### Films with (001) faces that contain aluminium, calculated mean nearest-neighbour distance, density of states near the Fermi level and work function

For 9 films with (001) faces that contain aluminium, the mean nearest-neighbour distance, density of states near the Fermi level and work function were computed at the PBE level in the unnamed code and are listed here.

```
crystal,crystal structure,film,mean nearest-neighbour distance (Å),DOS within 0.2 eV of the Fermi level (states/eV per atom),work function (eV)
AlCu(001),C2/m,13.0 Å,2.49,0.258,4.4
Al2Mo3Ge4(001),–,"12 Å, Al at the surface",2.66,0.778,3.5
Al6Co(001),–,"13 Å, Al at the surface",2.60,0.443,4.0
Al3Cu2Ag(001),–,"13 Å, Ag at the surface",2.57,0.301,4.1
Al(001),fcc,12.1 Å,2.85,0.417,4.2
Al3Cu2Au(001),–,"13 Å, Au at the surface",2.54,0.304,4.6
AlCu3(001),Pmmn,13.7 Å,2.56,0.305,4.4
Al2Co(001),I4/mmm,8.3 Å,2.50,1.094,3.3
Al5CoCu(001),–,"13 Å, Cu at the surface",2.49,0.416,4.5
```

Crystals with a higher density of states near the Fermi level mostly had a smaller work function, though not in every case. Comparing Al5CoCu(001) with Al3Cu2Ag(001) gave an exception. Al5CoCu(001) had a higher density of states near the Fermi level, 0.416 states/eV per atom against 0.301 states/eV per atom, and still a work function that was larger, 4.5 eV against 4.1 eV. We split the table into the 5 crystals that contain copper and the rest. Their mean densities of states near the Fermi level were 0.317 states/eV per atom and 0.683 states/eV per atom. The highest density of states near the Fermi level in the table was found for Al2Co(001), at 1.094 states/eV per atom. The lowest density of states near the Fermi level was that of AlCu(001), at 0.258 states/eV per atom.